Calculated density, volume per atom and band gap, crystals of space group Imma

For 9 crystals of space group Imma, the density, volume per atom and band gap were calculated with GFN1-xTB using tblite. The results are tabulated below. Mean atomic masses were taken from the formulas, not from the calculations.

```
crystal  density (g/cm³)  volume per atom (Å³)  mean atomic mass (u)  band gap (eV)
Ge4C                 5.2                  19.5                    61          0.000
WS3                  6.0                  19.4                    70          0.000
Si2PbN4              7.1                  10.6                    46          0.580
ZrSi2N4              4.8                  10.1                    29          0.640
HfSi2N4              6.9                   9.9                    42          0.808
Si2SnN4              5.7                   9.7                    33          1.240
Si2GeN4              4.7                   9.4                    26          1.290
Ag2IBr               6.5                  27.0                   106          1.567
Ag2BrCl              5.9                  23.5                    83          1.639
```

Series: Si2GeN4 1.290 eV, Si2SnN4 1.240 eV, Si2PbN4 0.580 eV. Down the group, the band gap fell at each step. In this table, knowing the band gap of a crystal said little about its mean atomic mass.